**A table of crystals of space group I-42d that contain arsenic with their maximum zone-centre phonon frequency without LO shift, lattice parameter c, volume per atom and minimum optical phonon frequency**

For 18 crystals of space group I-42d that contain arsenic, the maximum zone-centre phonon frequency without LO shift, lattice parameter c, volume per atom and minimum optical phonon frequency were calculated with PET-OMAD-S, using UPET, and are collected in the table that follows.

```
crystal  max. phonon at Γ, no LO shift (cm⁻¹)   c (Å)  volume per atom (Å³)  min. optical phonon at Γ (cm⁻¹)
SiPbAs2                                392.33   8.235                  24.6                             22.6
In2BiAs                                206.21  12.678                  32.7                             27.7
SiSnAs2                                379.75   8.488                  23.9                             34.2
CaSiAs2                                411.90   8.116                  23.6                             41.8
CdSiAs2                                378.22  10.991                  23.7                             43.8
CdSnAs2                                222.37  12.025                  28.0                             47.5
MgSnAs2                                280.40  11.910                  27.6                             56.5
ZnSnAs2                                240.07  11.747                  25.1                             58.1
MgGeAs2                                286.22  11.092                  24.6                             61.0
MgSiAs2                                384.91  10.687                  23.4                             66.2
ZnGeAs2                                266.05  11.193                  22.4                             67.0
BeSnAs2                                528.10  11.251                  21.9                             74.9
GaAlAs2                                347.22  11.351                  22.8                             77.3
Ga2AsP                                 358.84  11.084                  21.3                             77.3
ZnSiAs2                                388.24  10.939                  21.4                             78.2
CuAsN2                                 694.36   8.450                  11.2                             90.2
Al2AsP                                 419.40  11.141                  21.6                             98.7
BSi2As                                 753.89   9.974                  16.1                            142.9
```

In most cases, the crystals whose lattice parameter c is larger are those whose maximum zone-centre phonon frequency without LO shift is lower. One exception is BeSnAs2. Its lattice parameter c of 11.251 Å exceeds the 8.488 Å of SiSnAs2, while its maximum zone-centre phonon frequency without LO shift, at 528.10 cm⁻¹, is higher than that of SiSnAs2, at 379.75 cm⁻¹.

The tendency also fails for Al2AsP compared with MgSiAs2. The lattice parameter c of Al2AsP is larger, 11.141 Å as opposed to 10.687 Å, yet Al2AsP has the higher maximum zone-centre phonon frequency without LO shift, 419.40 cm⁻¹ as against 384.91 cm⁻¹. The lattice parameter c increases steadily along ZnSiAs2 10.939 Å, ZnGeAs2 11.193 Å, ZnSnAs2 11.747 Å, where one element is replaced by the next one down its group. Among these crystals, In2BiAs has the largest lattice parameter c and CaSiAs2 the smallest.